**Crystals that contain palladium: longitudinal speed of sound, shear modulus and density**

Using SevenNet-0 in SevenNet, we calculated the longitudinal speed of sound, shear modulus and density of 15 crystals that contain palladium, and the results are listed below. The column for mean atomic mass is taken from the formula of each crystal, not from the calculations.

| crystal | mean atomic mass (u) | longitudinal speed of sound (km/s) | shear modulus (GPa) | density (g/cm³) |
|---|---|---|---|---|
| Cs2Ni2PdSe4 (C2/m) | 90 | 2.17 | 5.8 | 5.2 |
| MgPdO2 (Pmna) | 41 | 5.45 | 29.7 | 5.4 |
| BaPdS2 (Imma) | 77 | 3.83 | 18.1 | 5.5 |
| CaPd (CsCl type) | 73 | 3.84 | 18.3 | 5.5 |
| PdSeS (P2_13) | 72 | 3.74 | 7.1 | 6.4 |
| ZnPdO2 (Pmna) | 51 | 5.03 | 28.1 | 6.7 |
| Ti3CoPd2Ge3 (Amm2) | 70 | 4.82 | 33.5 | 7.7 |
| Pd2Si (antifluorite) | 80 | 5.13 | 43.5 | 8.4 |
| Pd3Sb4 (C2/m) | 115 | 3.38 | 11.5 | 8.7 |
| PdTe (NiAs type) | 117 | 3.47 | 6.5 | 8.7 |
| Ni4Pd (C2/m) | 68 | 5.54 | 59.2 | 9.6 |
| Co5Pd3 (Amm2) | 77 | 4.71 | 43.2 | 9.9 |
| InPd (CsCl type) | 111 | 3.60 | 10.6 | 10.1 |
| NiAu2Pd3Sn2 (Pmm2) | 126 | 3.44 | 8.2 | 12.4 |
| FeCoPdIr (Pmmm) | 103 | 4.16 | 52.8 | 13.1 |

In most cases, the crystals with a higher shear modulus also show a higher longitudinal speed of sound. Counterexample: FeCoPdIr, shear modulus 52.8 GPa, longitudinal speed of sound 4.16 km/s, against MgPdO2, shear modulus 29.7 GPa, longitudinal speed of sound 5.45 km/s. The shear modulus is higher for FeCoPdIr, the longitudinal speed of sound lower. A mean shear modulus of 43.2 GPa applies to the 3 crystals that contain cobalt, against 20.6 GPa for all other entries.